**Densities of states near the Fermi level of crystals of three elements**

Calculations with LDA in Elk 10.4.9 gave the densities of states near the Fermi level of the 15 crystals of three elements listed here. The geometries had been relaxed with a different method, PBEsol, prior to these calculations. The mean atomic mass was not a result of the calculations. It followed directly from the formula.

| crystal | structure | mean atomic mass (u) | DOS within 0.2 eV of the Fermi level (states/eV per atom) |
|---|---|---|---|
| Pr2SO2 | P-3m1 | 69.2 | 3.802 |
| V4P2O | P-6m2 | 40.2 | 1.170 |
| Lu2Y2O | P4/mmm | 108.8 | 1.038 |
| Ta2VP3 | P-6 | 84.3 | 0.490 |
| Hf3V2N5 | R-3m | 70.7 | 0.480 |
| BaPd2Sb2 | P4/mmm | 118.7 | 0.404 |
| ZnSiP2 | P4/mmm | 38.9 | 0.396 |
| BaHg2P2 | I4/mmm | 120.1 | 0.370 |
| NiCu4Ag2 | I4mm | 75.5 | 0.352 |
| Cd2SeS | R-3m | 84.0 | 0.265 |
| Ti2TaC3 | P-3m1 | 52.1 | 0.261 |
| CuAg2Sn | Pmn2_1 | 99.5 | 0.260 |
| TiWN2 | P-6m2 | 64.9 | 0.236 |
| LuCuSn | P6_3mc | 119.1 | 0.154 |
| In2SbP | P3m1 | 95.6 | 0.062 |

In these results, density of states near the Fermi level and mean atomic mass did not appear to be related in any clear way. Averaged over the 3 crystals that contain oxygen, the density of states near the Fermi level was 2.003 states/eV per atom. For the remaining crystals the mean was 0.311 states/eV per atom. At 3.802 states/eV per atom, Pr2SO2 showed the highest density of states near the Fermi level of the table. In2SbP showed the lowest density of states near the Fermi level, at 0.062 states/eV per atom.